# Calculated elastic constant C44, bulk modulus and minimum optical phonon frequency for crystals that contain palladium

I calculated the elastic constant C44, bulk modulus and minimum optical phonon frequency of 9 crystals that contain palladium with SevenNet-l3i5, using SevenNet, and the values are collected in the table below. Unlike the other columns, the mean atomic mass needs no calculation. The formula determines it.

| crystal | structure | C44 (GPa) | mean atomic mass (u) | bulk modulus (GPa) | min. optical phonon at Γ (cm⁻¹) |
|---|---|---|---|---|---|
| Co9PdPt2 | P4/mmm | 125.91 | 85.6 | 192.56 | -73 |
| ZnPd6BBi | P-6 | 46.73 | 102.6 | 139.47 | 16 |
| CuPd2Sn3 | R-3c | 31.21 | 105.4 | 90.52 | 33 |
| Mn2AgPdAs2 | P-4m2 | 4.66 | 79.0 | 88.72 | 35 |
| PdPt2Si3 | P4mm | 40.04 | 96.8 | 183.28 | 36 |
| Co3Ni2Pd | P-3m1 | 69.72 | 66.8 | 254.38 | 64 |
| Co2Ni2Pd | R-3m | 69.54 | 68.3 | 190.60 | 71 |
| FePd | R-3m | 39.58 | 81.1 | 185.75 | 103 |
| V6FePd | Pm-3 | 60.42 | 58.5 | 194.52 | 144 |

As far as I can see, mean atomic mass tends to drop as minimum optical phonon frequency rises in this set. CuPd2Sn3 and Co9PdPt2 don't fit the trend. Although CuPd2Sn3 has the higher minimum optical phonon frequency (33 cm⁻¹ versus -73 cm⁻¹), its mean atomic mass is higher: 105.4 u against 85.6 u. I get the highest minimum optical phonon frequency for V6FePd (144 cm⁻¹) and the lowest minimum optical phonon frequency for Co9PdPt2 (-73 cm⁻¹).

A quick word on the phonon frequencies in the table: where a value is negative, it stands for an imaginary frequency, and that tells us the structure isn't stable as it stands.